## Defect formation energy and gap between filled and empty levels in point defects in crystals that contain tin

For 10 point defects in crystals that contain tin, the defect formation energy and gap between filled and empty levels given below were obtained from PBE+D3(BJ) calculations performed in Quantum ESPRESSO.

| crystal | crystal structure | defect | defect formation energy (eV) | gap between filled and empty levels (eV) |
|---|---|---|---|---|
| SnS2 | CdI2 type | Sn-on-S antisite, +1% biaxial strain in the (0001) plane, cell of 27 atoms | 1.34 | 0.0 |
| Sn3SeS5 | P3m1 | Se-on-S antisite (site 1 of 5), cell of 36 atoms | 0.29 | 0.7 |
| GeSn2Se6 | C2/m | F interstitial, cell of 28 atoms | -2.13 | 0.0 |
| MgZn2Sn3O6 | Pm | O interstitial, cell of 25 atoms | -2.85 | 1.2 |
| Sn2SeS3 | P3m1 | Se-on-Sn antisite (next to 3 S and 3 Se), −1% biaxial strain in the (0001) plane, cell of 24 atoms | 1.69 | 0.9 |
| SnSeS | P3m1 | S vacancy (site 4 of 4), cell of 35 atoms | 1.50 | 0.3 |
| ZnSnTeSe | R3m | Zn vacancy, cell of 27 atoms | 0.69 | 0.0 |
| SnSe2 | CdI2 type | Se vacancy, cell of 26 atoms | 0.67 | 0.0 |
| SiSnSe2S2 | Pm | Se interstitial, cell of 25 atoms | 0.98 | 0.4 |
| Sn2Se3S | P3m1 | Sn vacancy (next to 6 Se), cell of 23 atoms | 2.76 | 0.3 |

No clear relation between gap between filled and empty levels and defect formation energy is apparent in this table.

The defects are neutral, and their energies refer to atoms exchanged with the pure elements.